Below are 12 crystals of four elements with their band gap and volume per atom, each calculated with PBEsol using VASP 6.6.1.

| crystal | structure | band gap (eV) | volume per atom (Å³) |
|---|---|---|---|
| Rb2LaAgCl6 | Fm-3m | 3.279 | 31.207 |
| NaCdCuTe2 | P-4m2 | 0.267 | 27.588 |
| Al2GaBiAs2 | I-4m2 | 0.226 | 25.594 |
| MgAg2SiSe4 | I-42m | 0.709 | 24.592 |
| Ca3ZrAs2C | P-6m2 | 0.000 | 23.710 |
| BaAu2AsP | I4mm | 0.000 | 21.745 |
| KCSN | Pbcm | 3.917 | 20.498 |
| NbCr2AlSe6 | R3 | 0.000 | 19.597 |
| CoCuAuSn | P3m1 | 0.000 | 16.595 |
| AlGaIn2N4 | R3m | 0.315 | 13.155 |
| Ti2CdSnO6 | R3 | 1.392 | 12.342 |
| HfAg2MoO6 | R-3 | 0.875 | 11.951 |

No clear pattern connects the band gaps in this table with the volumes per atom.